The table below lists the band gap and effective electron mass of 6 crystals that contain hafnium, calculated with LDA+U in VASP. The geometries used here come from an earlier relaxation with r2SCAN. Note on the columns: the mean atomic mass is obtained from the formula, not from the calculations.

| crystal | structure | band gap (eV) | electron mass (mₑ) | mean atomic mass (u) |
|---|---|---|---|---|
| HfTiO4 | R-3m | 2.15 | 1.1 | 48 |
| ZrHfO4 | R-3m | 3.34 | 0.8 | 56 |
| HfSiO4 | R-3m | 1.57 | 0.8 | 45 |
| HfGeO4 | C2/m | 3.54 | 0.5 | 53 |
| HfWO5 | I4mm | 1.39 | 0.4 | 63 |
| HfSnO4 | R-3m | 2.35 | 0.4 | 60 |

As a rule, though not without exception, a crystal with a larger effective electron mass has a lower mean atomic mass. Compare HfTiO4 and HfSiO4: the effective electron mass is 1.1 mₑ for HfTiO4 and 0.8 mₑ for HfSiO4, so HfTiO4 has the larger effective electron mass. Its mean atomic mass, however, is higher: 48 u against 45 u.